## Computed change in volume per atom and distance to the site's neighbours: point defects in crystals that contain bismuth

PBE calculations in GPAW 26.7.0 give the change in volume per atom and distance to the site's neighbours shown below for 10 point defects in crystals that contain bismuth.

\begin{tabular}{lrrrr}
\hline
crystal & crystal structure & defect & change in volume (\%) & mean distance to neighbours (Å) \\
\hline
NaBiH6 & R-3 & Sn-doped, cell of 32 atoms & -5.3 & 1.8587 \\
Ga3BiAs2 & Cm & Zn-doped, cell of 24 atoms & -0.7 & 2.5724 \\
GaBi & zinc blende & 12.5\% Se & -1.5 & 2.7251 \\
PtBi & NiAs type & 25\% Sn & -2.7 & 2.8552 \\
In7Au4Bi & Amm2 & 14.3\% Sn & 0.5 & 2.9143 \\
Li6LaYBi4 & P2/m & Ge-doped, cell of 24 atoms & -2.5 & 3.0110 \\
La2Bi & I4/mmm & Ta-doped, cell of 30 atoms & -2.9 & 3.1994 \\
RbBi2 & cubic Laves & 25\% Cd & -5.3 & 3.2827 \\
NaBi & P4/mmm & 25\% Ge & -2.5 & 3.4422 \\
BaLiBi & P-62m & 16.7\% Cd & 0.8 & 3.6400 \\
\hline
\end{tabular}

The distance to the site's neighbours and the change in volume per atom show no clear relation in this table.